### Crystals that contain oxygen compared by effective electron mass and minimum direct gap

The rows hold 10 crystals that contain oxygen. Their effective electron mass and minimum direct gap are calculated values, obtained with PBE in CP2K. PBEsol was used for the relaxation that preceded these calculations. Mean atomic mass comes from the formula alone, not from the calculations.

| crystal | structure | mean atomic mass (u) | electron mass (mₑ) | minimum direct gap (eV) |
|---|---|---|---|---|
| ZrSi3O8 | P3m1 | 25.3 | 0.82 | 4.73 |
| Sr2TeO5 | C2/c | 47.9 | 0.46 | 2.56 |
| La2LuAlO6 | Pm | 57.6 | 0.56 | 3.50 |
| Ba2NbBiO6 | Pmm2 | 67.3 | 1.53 | 2.23 |
| BaGeP2O8 | C2/m | 33.3 | 0.65 | 4.43 |
| Ba2Bi2Se3O2 | C2/m | 106.8 | 0.34 | 1.36 |
| AlGaIn2O6 | P-6m2 | 42.2 | 0.24 | 2.17 |
| Mg4SiPbO8 | F-43m | 32.9 | 0.26 | 2.15 |
| LaAl2BiO6 | Imm2 | 49.8 | 0.35 | 3.25 |
| Zr3HfO8 | I-42m | 48.3 | 0.80 | 4.25 |

Crystals with a larger minimum direct gap tend to have a larger effective electron mass. La2LuAlO6 and Ba2NbBiO6 go against this. La2LuAlO6 has the larger minimum direct gap (3.50 eV against 2.23 eV) but the smaller effective electron mass (0.56 mₑ against 1.53 mₑ). At the top for effective electron mass stands Ba2NbBiO6, with 1.53 mₑ. At the bottom stands AlGaIn2O6, with 0.24 mₑ. Averaged over the 3 crystals that contain barium, the effective electron mass is 0.84 mₑ. Over all other crystals it is 0.50 mₑ.